The table lists the longitudinal speed of sound and formation energy of 9 crystals that contain niobium, calculated with MACE-MPA-0 in MACE. Of the listed quantities, the mean atomic mass is the one that does not depend on the calculations, since the formula determines it.

| crystal | longitudinal speed of sound (km/s) | mean atomic mass (u) | formation energy (eV/atom) |
|---|---|---|---|
| NbCo2Ru (P4/mmm) | 6.04 | 78.0 | −0.132 |
| Nb4VSi (P4/mcc) | 5.37 | 75.1 | −0.172 |
| Nb6AlSnC2 (Fm-3m) | 5.78 | 72.7 | −0.310 |
| HfNb2NiSi4 (Pm) | 6.15 | 66.9 | −0.529 |
| Nb6CN2 (P-3m1) | 6.56 | 66.4 | −0.702 |
| Nb3Co3Si2Ge (P-6) | 6.51 | 64.9 | −0.570 |
| Lu2NbAlO7 (Cm) | 5.49 | 52.9 | −3.374 |
| Hf2NbAl3C6 (C2) | 6.67 | 50.2 | −0.166 |
| TiTaNb2O8 (Pmmm) | 6.99 | 45.2 | −2.788 |

The mean atomic mass mostly runs against the longitudinal speed of sound: crystals with a higher longitudinal speed of sound generally show a lower mean atomic mass. Not every pair follows the tendency. HfNb2NiSi4 has the higher longitudinal speed of sound (6.15 km/s, compared with 5.49 km/s for Lu2NbAlO7), yet its mean atomic mass is higher (66.9 u, compared with 52.9 u). With 6.99 km/s, the longitudinal speed of sound of TiTaNb2O8 is the highest in the table. The longitudinal speed of sound of Nb4VSi, 5.37 km/s, is the lowest.